This table gives calculated values of the distance to the site's neighbours and change in volume per atom for 7 point defects in crystals that contain calcium, obtained with LDA in SIESTA 5.4.2.

| crystal | crystal structure | defect | mean distance to neighbours (Å) | change in volume (%) |
|---|---|---|---|---|
| NaCaBO3 | C2/c | 5.56% Cl | 1.93 | 10.4 |
| CaSi2 | R-3m | 6.25% Al | 2.38 | 1.2 |
| Ca2Sc2P2C | P-6m2 | 12.5% Ge | 2.79 | 0.9 |
| Ca2Cd6SiGe | P4mm | 8.33% In | 2.92 | 0.8 |
| CaMg5Te6 | Cm | 10% Ga | 2.82 | 0.1 |
| CaMg2Bi2 | P-3m1 | Sb-doped, cell of 30 atoms | 3.01 | -0.5 |
| CaLiCu4 | Cmmm | 16.7% Zr, +0.5% biaxial strain in the (100) plane | 3.09 | -0.6 |

Sorted by change in volume per atom, the crystals fall roughly into the reverse order by distance to the site's neighbours. A larger change in volume per atom usually comes with a smaller distance to the site's neighbours. Compare Ca2Cd6SiGe with 8.33% In (change in volume per atom 0.8 %, distance to the site's neighbours 2.92 Å) with CaMg5Te6 with 10% Ga (change in volume per atom 0.1 %, distance to the site's neighbours 2.82 Å). The change in volume per atom is larger for Ca2Cd6SiGe with 8.33% In, but the distance to the site's neighbours is larger, contrary to the tendency. Of the crystals listed, NaCaBO3 with 5.56% Cl has the largest change in volume per atom, 10.4 %, and CaLiCu4 with 16.7% Zr has the smallest, -0.6 %.